The band gap and effective electron mass of 18 crystals of four elements were calculated with PBE in VASP and are listed below.

\begin{tabular}{lrrr}
\hline
crystal & structure & band gap (eV) & electron mass (mₑ) \\
\hline
Al3Ga2CuO8 & P1 & 0.4 & 0.623 \\
CoNiC2O6 & R-3 & 0.5 & 3.129 \\
Mg2Zn3Te4Se & R3m & 0.6 & 0.109 \\
ZnCdC2S6 & R-3 & 0.6 & 0.520 \\
Ca2TiPbO6 & Amm2 & 0.6 & 0.548 \\
SrAl2SnO6 & R32 & 0.7 & 0.244 \\
Al6GaAs6N & Imm2 & 1.0 & 0.114 \\
K4Ag2AsP & Amm2 & 1.2 & 0.381 \\
Li2MgNb2O7 & I4/mmm & 1.5 & 0.441 \\
Rb2SnBr3Cl3 & Fmm2 & 1.7 & 0.469 \\
Mg2SiSn2O8 & C2/m & 2.2 & 0.321 \\
NaLiTa2O6 & Cmmm & 2.3 & 0.439 \\
SrCaMg2H8 & P-3m1 & 2.5 & 0.628 \\
TiSnPb2O6 & Fm-3m & 2.5 & 0.305 \\
Sc3Al2GaN6 & R3 & 2.7 & 0.285 \\
BaSrZr2O6 & Cmmm & 3.2 & 0.523 \\
La2LuScO6 & P3m1 & 3.5 & 1.323 \\
Cs2Rb2BrCl3 & P4mm & 4.6 & 0.360 \\
\hline
\end{tabular}

CoNiC2O6 has the largest effective electron mass in the table, 3.129 mₑ, and Mg2Zn3Te4Se the smallest, 0.109 mₑ. There is no clear relation between the effective electron mass and the band gap of these crystals. The effective electron mass of ZnCdC2S6, 0.520 mₑ, is close to that of BaSrZr2O6, 0.523 mₑ. Their band gaps, 0.6 eV and 3.2 eV, are not.